## Calculated maximum zone-centre phonon frequency without LO shift, effective hole mass, density and refractive index for crystals of space group C2/m

We ran PBEsol calculations in VASP 6.6.1 for 10 crystals of space group C2/m. The table gives the resulting maximum zone-centre phonon frequency without LO shift, effective hole mass, density and refractive index for each of them.

```
crystal    max. phonon at Γ, no LO shift (cm⁻¹)  hole mass (mₑ)  density (g/cm³)  long-wavelength refractive index
Ba2BiSbO6                                663.00           0.835            7.487                             2.340
In2Ge2O7                                 972.88           1.203            5.645                             1.985
Mg2As2O7                                 971.58           1.326            3.945                             1.803
PbGeO3                                   696.54           0.594            7.904                             2.533
YAl2GaN4                                 701.66           0.445            5.489                             2.771
ScAlInN3                                 661.07           0.559            5.903                             2.855
HfTiSn2O8                                762.41           1.686            6.945                             2.265
Si3SnO8                                  869.68           1.299            5.177                             1.937
Sr2HfSnO6                                785.46           1.986            7.068                             2.065
Cd2As2O7                                 907.93           1.607            5.293                             1.968
```

Of all crystals here, Mg2As2O7 comes out with the lowest refractive index, 1.803. At the other end is ScAlInN3, with 2.855. The maximum zone-centre phonon frequency without LO shift and the refractive index tend to move in opposite directions: where the maximum zone-centre phonon frequency without LO shift is higher, the refractive index is usually lower. This does not hold for In2Ge2O7 and Si3SnO8. The maximum zone-centre phonon frequency without LO shift of In2Ge2O7 is higher (972.88 cm⁻¹ against 869.68 cm⁻¹), but its refractive index of 1.985 is higher than the 1.937 of Si3SnO8. The maximum zone-centre phonon frequency without LO shift is almost equal for Ba2BiSbO6 (663.00 cm⁻¹) and ScAlInN3 (661.07 cm⁻¹). Their refractive index differs clearly, with 2.340 against 2.855.